### Results for point defects in crystals that contain antimony: change in volume per atom and distance to the site's neighbours

Using PET-OMat-S in UPET, we obtain the change in volume per atom and distance to the site's neighbours of 9 point defects in crystals that contain antimony. The table below lists the results.

| crystal | crystal structure | defect | change in volume (%) | mean distance to neighbours (Å) |
|---|---|---|---|---|
| GaInSbAs | Pmm2 | 25% Cd, −1.5% biaxial strain in the (001) plane | 0.63 | 2.718 |
| Ga2In2Sb3P | R3m | 16.7% S | -2.43 | 2.554 |
| In4SbAs3 | R3m | 6.25% Cd | -0.46 | 2.755 |
| AlGa3Sb3P | Cm | 8.33% Ge | 0.55 | 2.682 |
| AlGaBiSb | P3m1 | Zn-doped, +0.75% biaxial strain in the (0001) plane, cell of 36 atoms | -0.20 | 2.714 |
| In3SbAsP | Cm | 16.7% S | -1.19 | 2.737 |
| Ga3SbS4 | I4/mmm | Sn-doped, cell of 32 atoms | -0.31 | 2.777 |
| Ba2SrPt3Sb3 | R32 | Sn-doped, cell of 36 atoms | 0.19 | 2.635 |
| Ga3Sb2P | P3m1 | 5.56% Hg | 0.72 | 2.667 |

Sn-doped Ga3SbS4 has the largest distance to the site's neighbours in the table, 2.777 Å, and Ga2In2Sb3P with 16.7% S has the smallest, 2.554 Å. In this table, the distance to the site's neighbours does not follow the change in volume per atom in any clear way. Averaged over the 3 crystals that contain arsenic, the distance to the site's neighbours is 2.737 Å, compared with 2.671 Å for the rest.